We calculated the effective hole mass, effective electron mass and minimum direct gap of 9 crystals of three elements with PBEsol. The calculations used GPAW. The table gives the results. Before these calculations, all structures had been relaxed with LDA. Mean atomic masses are taken from the formula alone.

| crystal | structure | hole mass (mₑ) | electron mass (mₑ) | mean atomic mass (u) | minimum direct gap (eV) |
|---|---|---|---|---|---|
| Zn4WO7 | F-43m | 1.946 | 1.11 | 46.4 | 2.778 |
| ZrHf3O8 | P-4m2 | 1.137 | 0.88 | 62.9 | 4.362 |
| ScInN2 | R-3m | 0.398 | 0.71 | 46.9 | 2.749 |
| Si2N2O | Cmc2_1 | 2.046 | 0.63 | 20.0 | 5.245 |
| CsGe3P3 | Pmc2_1 | 1.043 | 0.45 | 63.4 | 1.268 |
| Sr2IBr3 | P-6m2 | 2.743 | 0.42 | 90.3 | 3.194 |
| LiGe3P3 | Pmc2_1 | 0.356 | 0.38 | 45.4 | 0.992 |
| NaGe3P3 | Pmc2_1 | 0.561 | 0.37 | 47.7 | 1.337 |
| TiPbO4 | Cmmm | 1.746 | 0.29 | 53.2 | 0.930 |

Crystals with a larger effective electron mass tend to have a larger minimum direct gap. An exception is Zn4WO7. Its effective electron mass of 1.11 mₑ is larger than the 0.63 mₑ of Si2N2O. Its minimum direct gap of 2.778 eV is smaller than the 5.245 eV of Si2N2O. ScInN2 and Sr2IBr3 also break the trend. ScInN2 has the larger effective electron mass (0.71 mₑ vs. 0.42 mₑ), yet its minimum direct gap is smaller than that of Sr2IBr3 (2.749 eV vs. 3.194 eV). The effective electron mass is largest for Zn4WO7, at 1.11 mₑ, and smallest for TiPbO4, at 0.29 mₑ.